The table contains 13 crystals that contain tin together with their density and minimum optical phonon frequency, which were calculated with PBE+D3(BJ) in the unnamed plane-wave code.

```
crystal          density (g/cm³)  min. optical phonon at Γ (cm⁻¹)
SnCl4 (C2/c)                 3.1                             53.8
MoSn3S8 (P-6m2)              4.7                            −68.2
TiSnSe2S2 (Pm)               4.8                             65.0
Sn2SeS3 (Cm)                 4.9                             65.0
Sn4Se5S3 (Cm)                5.5                             58.7
ZrSnSe4 (C2/m)               5.8                             30.4
WSnS4 (Pmma)                 6.0                             18.4
ZnSnO2 (P2_1/m)              6.0                             64.6
PtSnS4 (P-3m1)               6.1                             34.0
SnSb2O4 (R-3m)               6.3                           −163.8
CdSnO2 (P4mm)                6.4                            111.2
TiSnTe4 (P2/m)               6.5                             45.3
TiSnPbC (Pmm2)               7.4                            −37.3
```

Of all the crystals in the table, CdSnO2 had the highest minimum optical phonon frequency (111.2 cm⁻¹), and SnSb2O4 had the lowest minimum optical phonon frequency (−163.8 cm⁻¹). The minimum optical phonon frequency and the density did not appear to be related in any clear way.

Some frequencies in the phonon table were listed as negative. These were imaginary frequencies, and they showed that the structure was not stable in the form we calculated.